In the table I have put together the energy above the bulk and minimum direct gap of 6 sheets that contain bromine. I calculated every value myself in SIESTA 5.4.2 at the LDA level.

| crystal | form | energy above the bulk (J/m²) | minimum direct gap (eV) |
|---|---|---|---|
| Zr2BrN2Cl | 3 layers | 0.16 | 1.439 |
| ScNbBr2N2 | single layer | 0.27 | 0.696 |
| Hf2BrN2Cl | 3 layers | 0.21 | 1.808 |
| MgIBr | 2 layers | 0.19 | 3.520 |
| HfTiAs2Br2 | 2 layers | 0.35 | 0.612 |
| HfBrN | 2 layers | 0.16 | 2.319 |

At the top of the range for minimum direct gap is MgIBr with 3.520 eV, and at the bottom is HfTiAs2Br2 with 0.612 eV. Crystals with a larger minimum direct gap mostly have a lower energy above the bulk, though this is a tendency and not a strict rule. For MgIBr and Zr2BrN2Cl, the relation is reversed. The minimum direct gap of MgIBr is larger (3.520 eV against 1.439 eV), but its energy above the bulk is higher (0.19 J/m² against 0.16 J/m²).